I used Quantum ESPRESSO with PBEsol to calculate the maximum atomic spin moment and surface energy of 11 films that contain cobalt. The table collects the results.

| crystal | crystal structure | film | max. spin moment of an atom (μB) | surface energy (J/m²) |
|---|---|---|---|---|
| CoIr2Ru(010) | Cm | 6.7 Å | 1.7 | 3.401 |
| Fe4Co(100) | C2/m | 5.7 Å | 2.8 | 3.070 |
| CoNi(11-20) | WC type | 7.4 Å | 2.0 | 2.938 |
| Co2Rh(001) | Immm | 3.8 Å | 1.9 | 2.709 |
| FeCo2Ge(110) | Heusler | 4.0 Å | 2.8 | 1.982 |
| CdCoIrSi(110) | P4mm | 8.0 Å | 0.7 | 1.856 |
| MnCoAs(100) | Pmm2 | 5.3 Å | 3.4 | 1.554 |
| CoAg(10-10) | NiAs type | 6.9 Å | 1.8 | 1.033 |
| FeCoO2(110) | P4/mmm | 6.3 Å | 3.4 | 0.768 |
| Co2PBr(11-20) | P-6m2 | 4.8 Å | 1.1 | 0.747 |
| CoCu2(311) | fluorite | 8.2 Å | 1.8 | -0.306 |

There is no clear tendency linking the surface energy with the maximum atomic spin moment among these crystals. Of the crystals listed, CoIr2Ru(010) has the highest surface energy (3.401 J/m²) and CoCu2(311) the lowest surface energy (-0.306 J/m²).